Calculations with r2SCAN in the unnamed plane-wave code were carried out for 8 crystals that contain tungsten. The table gives the resulting shear modulus, bulk modulus and longitudinal speed of sound. The mean atomic mass is derived from the formula alone and does not come from the calculations.

\begin{tabular}{lrrrrr}
\hline
crystal & structure & shear modulus (GPa) & bulk modulus (GPa) & longitudinal speed of sound (km/s) & mean atomic mass (u) \\
\hline
WMo2Si6 & C222 & 166 & 227 & 7.7 & 60 \\
TaNbW2Si8 & P-1 & 176 & 208 & 7.2 & 72 \\
WO3 & P4/nmm & 98 & 165 & 6.5 & 58 \\
WMoSiGe3 & Cm & 166 & 193 & 6.5 & 88 \\
Ta2VWC2 & P3m1 & 140 & 272 & 5.8 & 103 \\
AlW3 & Pm-3n & 155 & 268 & 5.5 & 145 \\
Nb3Al2W3 & R32 & 89 & 211 & 5.4 & 111 \\
TiWGe2 & P4mm & 91 & 169 & 5.4 & 94 \\
\hline
\end{tabular}

- In most cases, a crystal with a higher longitudinal speed of sound also has a higher shear modulus.
- Comparing WO3 with AlW3 gives a counterexample. The longitudinal speed of sound is higher for WO3 (6.5 km/s against 5.5 km/s), while the shear modulus is lower (98 GPa against 155 GPa).
- The 3 crystals that contain silicon have a mean longitudinal speed of sound of 7.1 km/s, the remaining ones a mean of 5.7 km/s.